## Tabulated volume per atom, minimum optical phonon frequency and bulk modulus for crystals with the Heusler structure

The table below lists the volume per atom, minimum optical phonon frequency and bulk modulus of 10 crystals with the Heusler structure. All values were calculated with MACE-MPA-0 using MACE 0.3.16.

| crystal | volume per atom (Å³) | min. optical phonon at Γ (cm⁻¹) | bulk modulus (GPa) |
|---|---|---|---|
| TiAlRu2 | 14.251 | 200 | 198.9 |
| Fe2CoRh | 12.740 | 190 | 215.8 |
| Co2NiGe | 11.303 | 176 | 224.8 |
| Al2CoPt | 13.115 | 144 | 185.1 |
| VMn2Tl | 15.261 | 139 | 107.5 |
| CdCo2Hg | 15.630 | 106 | 110.1 |
| LiGa2Ag | 16.845 | 104 | 53.3 |
| Ac2ZnSn | 32.566 | 72 | 36.6 |
| RuWGe2 | 14.694 | 64 | 221.4 |
| AgAuPb2 | 24.598 | 44 | 50.5 |

In general, a larger volume per atom is accompanied by a lower bulk modulus, although the relation is not strict. The tendency does not hold for RuWGe2 and Al2CoPt. Here RuWGe2 has the larger volume per atom (14.694 Å³, against 13.115 Å³ for Al2CoPt), but its bulk modulus, 221.4 GPa, is higher than the 185.1 GPa found for Al2CoPt. At one end of the range lies Ac2ZnSn, with a volume per atom of 32.566 Å³, and at the other end lies Co2NiGe, with a volume per atom of 11.303 Å³. The 4 crystals that contain cobalt have a mean volume per atom of 13.197 Å³, while the mean for the remaining crystals is 19.703 Å³.